The table lists 6 films that contain copper with their net spin moment per atom and density of states near the Fermi level. We calculate all values with r2SCAN in VASP. All structures are first relaxed with PBE. Only then do we compute the values.

```
crystal          crystal structure    film  net moment per atom (μB)  DOS within 0.2 eV of the Fermi level (states/eV per atom)
NiCuRu(110)                   I4mm   7.3 Å                     0.643                                                       1.02
CoNiCu(010)                   Imm2   9.0 Å                     0.869                                                       0.82
Al2CoCuRu2(100)               Cmmm   8.2 Å                     0.469                                                       0.81
Co3Cu2(001)                   Immm  19.0 Å                     1.091                                                       0.81
AlCoCu(110)           half-Heusler   3.9 Å                     0.448                                                       0.55
Na2CuO2(010)                  Immm   9.1 Å                     0.200                                                       0.11
```

The net spin moment per atom and the density of states near the Fermi level tend to rise together. A larger net spin moment per atom usually goes with a higher density of states near the Fermi level. NiCuRu(110) has a net spin moment per atom of 0.643 μB and a density of states near the Fermi level of 1.02 states/eV per atom. Co3Cu2(001) has a larger net spin moment per atom, 1.091 μB. Its density of states near the Fermi level, 0.81 states/eV per atom, is nonetheless lower. This pair goes against the trend. NiCuRu(110) has the highest density of states near the Fermi level in the table, at 1.02 states/eV per atom. Na2CuO2(010) has the lowest, at 0.11 states/eV per atom.